# Minimum direct gaps of crystals of space group R-3m

Calculations with mBJ in VASP 6.6.1 gave the minimum direct gaps of 8 crystals of space group R-3m. The table below shows the results. Before the calculations, all structures were relaxed with PBEsol. Unlike the other values, the mean atomic mass follows directly from the formula.

| crystal | minimum direct gap (eV) | mean atomic mass (u) |
|---|---|---|
| Mg5Zn2O7 | 5.1 | 26 |
| Mg6ZnS7 | 3.6 | 31 |
| Mg6ZnSe7 | 2.5 | 55 |
| Mg6ZnO7 | 5.4 | 23 |
| Mg3ZnSe4 | 2.3 | 57 |
| LaOF | 5.0 | 58 |
| Sr2PI | 2.3 | 83 |
| LiCoO2 | 4.0 | 24 |

Only one element changes in the series Mg6ZnO7 5.4 eV, Mg6ZnS7 3.6 eV, Mg6ZnSe7 2.5 eV. Each step down the group lowers the minimum direct gap. Most crystals with a higher mean atomic mass show a smaller minimum direct gap. LaOF goes against this tendency when set beside Mg6ZnS7. Its mean atomic mass is higher (58 u against 31 u). Its minimum direct gap is larger (5.0 eV against 3.6 eV). Averaged over the 4 crystals that contain oxygen, the minimum direct gap is 4.9 eV. Averaged over the others, it is 2.7 eV.